## A table of Poisson's ratio, elastic constant C44 and elastic constant C12 for crystals with the cubic Laves structure

All of the numbers in the following table come from calculations with CHGNet 0.3.0, run in the chgnet package. They give the Poisson's ratio, elastic constant C44 and elastic constant C12 of 6 crystals with the cubic Laves structure.

| crystal | Poisson's ratio | C44 (GPa) | C12 (GPa) |
|---|---|---|---|
| HfCo2 | 0.407 | 32.74 | 145.5 |
| HfCd2 | 0.400 | 31.84 | 119.1 |
| HfZn2 | 0.395 | 20.82 | 73.5 |
| DyAl2 | 0.429 | 11.17 | 70.2 |
| ScAl2 | 0.419 | 14.98 | 64.9 |
| LaAl2 | 0.411 | 9.94 | 52.6 |

As a rule of thumb for this table, a higher elastic constant C44 mostly comes with a higher elastic constant C12, even if not every pair of crystals follows it. An exception can be found in ScAl2 and DyAl2. With 14.98 GPa, ScAl2 has a higher elastic constant C44 than DyAl2 with 11.17 GPa, yet its elastic constant C12 (64.9 GPa) is lower than the elastic constant C12 of DyAl2 (70.2 GPa).